The table below gives the band gaps of 10 crystals that contain tellurium, calculated with GLLB-SC in GPAW 26.7.0. Keep in mind that the structures were not relaxed with the same method: the relaxation was done with PBE. The mean atomic mass in the table is not a calculated result. It follows directly from the chemical formula.

\begin{tabular}{lrrr}
\hline
crystal & structure & band gap (eV) & mean atomic mass (u) \\
\hline
HgCdTe2 & P1 & 0.7 & 142 \\
CdTe & zinc blende & 1.2 & 120 \\
ZnCd3Te4 & Cm & 1.3 & 114 \\
GeSnTe2 & Pm & 0.4 & 112 \\
MgZn3Te4 & P-43m & 2.1 & 91 \\
Mg2Zn2Te3Se & Pmm2 & 2.3 & 80 \\
Zn5Te2Se2S & Cm & 1.6 & 77 \\
Mg2TeSe & P4/nmm & 2.3 & 64 \\
W2TeO9 & Cmmm & 2.1 & 53 \\
Li2Te & antifluorite & 4.4 & 47 \\
\hline
\end{tabular}

The band gap runs from 0.4 eV for GeSnTe2 up to 4.4 eV for Li2Te. Compare mean atomic mass and band gap and you find that the higher the mean atomic mass, the smaller the band gap, in most but not all cases. A counterexample is CdTe, which has a higher mean atomic mass than GeSnTe2 (120 u against 112 u) and still a band gap that is larger (1.2 eV against 0.4 eV). The 3 crystals that contain cadmium have a mean band gap of 1.1 eV. For the others the mean is 2.2 eV.